Listed here are the mean nearest-neighbour distance, band gap and density of 16 crystals that contain magnesium, as obtained from PBE+D4 calculations run in CP2K. The mean atomic mass in the table is not a result of the calculations. It follows directly from the formula.

| crystal | mean nearest-neighbour distance (Å) | band gap (eV) | density (g/cm³) | mean atomic mass (u) |
|---|---|---|---|---|
| MgB2 (P6/mmm) | 2.00 | 0.000 | 2.7 | 15.31 |
| LiMg2Ag3 (P-3m1) | 2.81 | 0.000 | 6.0 | 63.19 |
| LiMg2Au (Heusler) | 2.82 | 0.000 | 6.1 | 63.13 |
| Mg2AgAu (P4/mmm) | 2.85 | 0.000 | 8.2 | 88.36 |
| MgAg (CsCl type) | 2.87 | 0.000 | 6.0 | 66.09 |
| LiMg (CsCl type) | 2.96 | 0.000 | 1.3 | 15.62 |
| Mg4Ag3Au (Im-3m) | 2.86 | 0.000 | 7.1 | 77.22 |
| Mg3Sb2 (P-3m1) | 2.90 | 0.177 | 4.0 | 63.29 |
| Mg3ZnHg2S6 (P3m1) | 2.45 | 0.918 | 4.3 | 60.99 |
| Mg4Zn3CdTe8 (R3m) | 2.70 | 1.185 | 4.7 | 89.16 |
| MgZnSe2 (Cm) | 2.50 | 1.709 | 4.2 | 61.91 |
| MgZnO2 (Cmmm) | 1.97 | 1.887 | 4.0 | 30.42 |
| Mg3ZnO4 (P-6m2) | 2.02 | 2.385 | 3.7 | 25.29 |
| Mg2SeS (P-4m2) | 2.50 | 2.604 | 2.7 | 39.91 |
| MgZnH4O4 (P2/m) | 1.21 | 2.938 | 3.2 | 15.77 |
| MgSiN2 (I-42d) | 1.84 | 3.650 | 3.1 | 20.10 |

- There is a tendency for the band gap to be smaller when the mean nearest-neighbour distance is larger.
- The tendency does not hold for Mg4Zn3CdTe8 and MgB2. With 2.70 Å against 2.00 Å, Mg4Zn3CdTe8 has the larger mean nearest-neighbour distance, but with 1.185 eV against 0.000 eV, its band gap is larger.
- The largest mean nearest-neighbour distance in the table belongs to LiMg, at 2.96 Å. The smallest belongs to MgZnH4O4, at 1.21 Å.